# Worked example: Fermi velocity and basal-plane product of resistivity and mean free path of crystals that contain copper

Here 11 crystals that contain copper are compared by their Fermi velocity and basal-plane product of resistivity and mean free path, each value calculated with r2SCAN as implemented in the unnamed code.

```
crystal   structure  mean Fermi velocity (×10⁵ m/s)  basal-plane product of resistivity and mean free path (×10⁻¹⁶ Ω m²)
AlCuIr2        P3m1                             2.9                                                                  8.9
Cu2RuMo      P4/mmm                             3.6                                                                  5.5
InCuAg2       P-6m2                            11.1                                                                 11.1
CuO        P4_2/mmc                             3.0                                                                 16.2
TiCuRuW        P4mm                             4.1                                                                 13.0
Cu3Ag        I4/mmm                            11.5                                                                  7.3
Hf2AlCu      P4/mmm                             3.9                                                                 10.4
La2CdCu      P4/mmm                             3.6                                                                 14.3
InCuPd2        P3m1                             6.2                                                                  9.7
TaAlCoCu       P4mm                             3.8                                                                  8.9
NiCu3         P-6m2                             5.8                                                                  6.1
```

Of all entries, CuO shows the largest basal-plane product of resistivity and mean free path (16.2 ×10⁻¹⁶ Ω m²), while Cu2RuMo shows the smallest (5.5 ×10⁻¹⁶ Ω m²). Within this table, basal-plane product of resistivity and mean free path and Fermi velocity show no clear relation.